**Table of calculated band gaps: crystals of four elements**

We calculate the band gaps of 11 crystals of four elements with r2SCAN-L, using VASP, and collect the values in the table below. Before these calculations, we relax all crystal structures with HSE06. Unlike the other columns, the mean atomic mass requires no calculation beyond the formula.

```
crystal     structure  band gap (eV)  mean atomic mass (u)
ZnInAsSe          R3m           0.42                 83.52
Mg2ScCuS4        Amm2           0.55                 35.67
Zn3SiGe2P6         C2           0.55                 46.28
Zn2GaAgS4        Ama2           0.61                 54.57
Mg2ScCuS4        Pmm2           0.72                 35.67
Zn3Si2GeP6         C2           0.77                 42.57
Zn2GaAgS4        Aem2           0.98                 54.57
Zn2GaAgS4         I-4           1.48                 54.57
Zn2GaAgS4       I-42m           1.73                 54.57
Mg2ScCuS4       I-42m           2.07                 35.67
LaLuAl2O6       P-3m1           3.61                 46.38
```

ZnInAsSe marks the lower end of the band gap values with 0.42 eV, and LaLuAl2O6 the upper end with 3.61 eV. In this table, the band gap and the mean atomic mass show no clear relation.